The table below lists the calculated band gap, electron affinity, mean nearest-neighbour distance and ionisation energy of 10 films that contain thallium. All values were obtained with PBEsol in VASP.

| crystal | crystal structure | film | band gap (eV) | electron affinity (eV) | mean nearest-neighbour distance (Å) | ionisation energy (eV) |
|---|---|---|---|---|---|---|
| CsTlICl(110) | P4mm | 3.4 Å | 2.8 | 2.030 | 3.10 | 4.8 |
| Na4TlBrCl4(11-20) | R-3m | 8.1 Å | 3.5 | 2.312 | 2.75 | 5.8 |
| CsK3Tl2Br6(11-20) | – | 7 Å, Tl at the surface | 3.4 | 2.318 | 3.18 | 5.7 |
| K2Tl3I5(110) | – | 15 Å, K at the surface | 1.8 | 3.147 | 3.56 | 4.9 |
| InTlSe2(101) | I4/mcm | 7.8 Å | 1.3 | 3.648 | 2.69 | 5.0 |
| ScTlSe2(11-20) | R-3m | 5.9 Å | 0.6 | 3.875 | 2.73 | 4.4 |
| AlTlAsP(11-20) | P3m1 | 8.2 Å | 1.0 | 4.214 | 2.44 | 5.2 |
| TlMo3Te3(0001) | P6_3/m | 9.1 Å | 0.2 | 4.367 | 2.76 | 4.5 |
| Tl2FeGeTe4(100) | I-42m | 12.3 Å | 0.1 | 4.652 | 2.79 | 4.8 |
| GaTlAsP(11-20) | R3m | 6.2 Å | 0.4 | 4.658 | 2.42 | 5.0 |

There is a general tendency for the band gap to be smaller in crystals whose electron affinity is larger. An exception is found in Na4TlBrCl4(11-20) and CsTlICl(110). The electron affinity is 2.312 eV for Na4TlBrCl4(11-20) and 2.030 eV for CsTlICl(110), so Na4TlBrCl4(11-20) has the larger electron affinity, while its band gap, 3.5 eV, is larger than that of CsTlICl(110), 2.8 eV. Among these crystals, GaTlAsP(11-20) has the largest electron affinity (4.658 eV), while CsTlICl(110) has the smallest (2.030 eV).